For 10 crystals of three elements, the density, mean nearest-neighbour distance and formation energy were calculated with PBEsol using VASP. The results are given below. Unlike the other columns, the mean atomic mass follows directly from the formula.

| crystal | structure | density (g/cm³) | mean nearest-neighbour distance (Å) | mean atomic mass (u) | formation energy (eV/atom) |
|---|---|---|---|---|---|
| NaLaAg10 | P6/mmm | 8.53 | 2.8389 | 103.38 | -0.070 |
| In2NiAg | P3m1 | 8.84 | 2.6729 | 99.05 | 0.166 |
| TiNi2W | P4/mmm | 11.26 | 2.6270 | 87.27 | -0.155 |
| Ta2AsP | Amm2 | 11.99 | 2.5338 | 116.95 | -0.718 |
| Al4Ni5Cu3 | P3m1 | 7.09 | 2.4333 | 49.34 | -0.416 |
| Hf3V2N5 | R-3m | 11.49 | 2.1507 | 70.74 | -1.631 |
| Mg3ZnO4 | P4/mmm | 4.45 | 2.1021 | 25.29 | -2.467 |
| Al5InN6 | P31m | 4.13 | 1.9082 | 27.81 | -1.253 |
| Re2MoO9 | P4/mmm | 6.31 | 1.8767 | 51.03 | -1.771 |
| PbSeO4 | C2/c | 6.22 | 1.8237 | 58.36 | -0.934 |

Where the mean nearest-neighbour distance is larger, the formation energy is usually higher as well. Mg3ZnO4 and PbSeO4 run against this tendency: Mg3ZnO4 has the larger mean nearest-neighbour distance (2.1021 Å against 1.8237 Å), yet its formation energy is lower (-2.467 eV/atom against -0.934 eV/atom).